The formation energy, band gap and volume per atom of crystals of space group C2/c that contain oxygen from calculation

All values in the table were calculated with PBE in Quantum ESPRESSO 7.5 and give the formation energy, band gap and volume per atom of 10 crystals of space group C2/c that contain oxygen.

| crystal | formation energy (eV/atom) | band gap (eV) | volume per atom (Å³) |
|---|---|---|---|
| K2GeO3 | -1.59 | 2.600 | 19.8 |
| Ag2PbO2 | -0.54 | 1.351 | 18.7 |
| GeO2 | -1.57 | 3.395 | 16.6 |
| K2CO3 | -1.80 | 3.766 | 16.4 |
| SiO2 | -2.80 | 5.617 | 15.5 |
| Li2PbO2 | -1.45 | 2.401 | 15.0 |
| Cu2GeO2 | -0.67 | 1.151 | 13.3 |
| Na4B2O5 | -2.08 | 3.659 | 11.9 |
| ScNbO4 | -3.05 | 3.325 | 11.2 |
| Li2PbO3 | -1.44 | 1.073 | 11.1 |

Where the formation energy is higher, the band gap is mostly smaller. One exception is K2CO3, whose formation energy (-1.80 eV/atom) is higher than that of ScNbO4 (-3.05 eV/atom) while its band gap (3.766 eV) is larger than that of ScNbO4 (3.325 eV). The formation energy ranges from -3.05 eV/atom for ScNbO4 to -0.54 eV/atom for Ag2PbO2. The mean formation energy is -1.14 eV/atom for the 3 crystals that contain lead and -1.94 eV/atom for the others.

As is usual for PBE, the calculated band gaps are expected to be smaller than measured ones.